Here we report calculated elastic constant C33, Debye temperature and elastic constant C12 for 10 crystals that contain lithium. All values come from PET-OMAD-S+D3(BJ) calculations run in UPET 0.3.1.

| crystal | structure | C33 (GPa) | elastic Debye temperature (K) | C12 (GPa) |
|---|---|---|---|---|
| LiAlSi2N4 | I-4 | 263.8 | 943.17 | 120.3 |
| LiTaO3 | P4/mbm | 536.9 | 564.57 | 126.0 |
| Li2NbBiO6 | R3 | 147.9 | 426.28 | 79.5 |
| Li2BiPO6 | R3 | 105.1 | 422.48 | 103.3 |
| Li2VBiO6 | R3 | 124.7 | 417.51 | 89.3 |
| NaLiCl2 | P4/mmm | 73.5 | 381.59 | 26.4 |
| Li2BiAsO6 | R3 | 105.2 | 378.63 | 95.6 |
| Li2BiSbO6 | R3 | 99.0 | 327.42 | 90.0 |
| LiGaSe2 | P-3m1 | 74.0 | 271.65 | 52.4 |
| LiInCd2Se4 | I-42m | 56.5 | 180.21 | 38.6 |

Of all the entries, LiTaO3 reaches the highest elastic constant C12 (126.0 GPa), while NaLiCl2 has the lowest elastic constant C12 (26.4 GPa). As a rule, though not a strict one, the elastic constant C12 increases along with the elastic constant C33. One exception is given by Li2NbBiO6 and Li2BiPO6: the elastic constant C33 is higher for Li2NbBiO6 (147.9 GPa) than for Li2BiPO6 (105.1 GPa), while the elastic constant C12 is lower for Li2NbBiO6 (79.5 GPa) than for Li2BiPO6 (103.3 GPa). The 6 crystals that contain oxygen have a mean elastic constant C12 of 97.3 GPa, compared with 59.4 GPa for the rest.